Crystals of four elements: net spin moments per atom

The net spin moments per atom of 15 crystals of four elements follow. They were calculated with VASP, using SCAN. A relaxation with PBEsol preceded these calculations. Mean atomic mass comes from the chemical formula alone, not from the calculations.

| crystal | structure | net moment per atom (μB) | mean atomic mass (u) |
|---|---|---|---|
| Hf2TiTaO8 | P2 | 0.077 | 59 |
| SrFe2S2O | Pmmn | 1.333 | 47 |
| LaCrAsS | P4/nmm | 0.000 | 74 |
| MnBiSe2I | C2/m | 1.000 | 110 |
| Fe2CoNi2Pt3 | Pmm2 | 1.403 | 109 |
| V2AuBiO6 | Pmm2 | 0.165 | 60 |
| NbMnSi2Pb2 | C2/m | 0.578 | 103 |
| LuCrAsS | P4/nmm | 0.000 | 83 |
| Gd2WSiO8 | I-4 | 1.167 | 55 |
| Fe2CoNiB2 | Cm | 1.078 | 42 |
| BaFe2SnO6 | R3 | 0.001 | 46 |
| La2MnAlO6 | C2/m | 0.400 | 46 |
| NaLiMn2Cl6 | R3 | 1.000 | 35 |
| LaZnCo2Ni2 | Ama2 | 0.503 | 73 |
| Ti2MnSnO6 | R3 | 0.499 | 37 |

Sorting by mean atomic mass gives no clear order in the net spin moment per atom. Crystals that contain cobalt: 3 entries, mean net spin moment per atom 0.995 μB. All others: mean net spin moment per atom 0.518 μB.